Films with (100) faces that contain calcium: work function, mean nearest-neighbour distance and surface energy

We run the unnamed code with PBE on 6 films with (100) faces that contain calcium and report their calculated work function, mean nearest-neighbour distance and surface energy in the table.

| crystal | crystal structure | film | work function (eV) | mean nearest-neighbour distance (Å) | surface energy (J/m²) |
|---|---|---|---|---|---|
| Ca3Al2GaSb(100) | Imm2 | 10.8 Å | 3.49 | 2.854 | 0.7 |
| CsRb4Ca2As3(100) | I4/mmm | 8.2 Å | 2.04 | 3.305 | 0.3 |
| Ca4P2O(100) | I4/mmm | 6.8 Å | 3.14 | 2.521 | 1.0 |
| CaMn5S6(100) | C2/m | 5.5 Å | 4.50 | 2.353 | 0.7 |
| BaCa5(100) | C2/m | 9.8 Å | 2.74 | 3.869 | 0.4 |
| SrCa5(100) | C2/m | 9.7 Å | 2.84 | 3.859 | 0.4 |

Where the work function is larger, the mean nearest-neighbour distance is usually smaller. Ca3Al2GaSb(100) and Ca4P2O(100) run against this tendency: Ca3Al2GaSb(100) has the larger work function of the two (3.49 eV against 3.14 eV), yet its mean nearest-neighbour distance, 2.854 Å, is larger than that of Ca4P2O(100), 2.521 Å.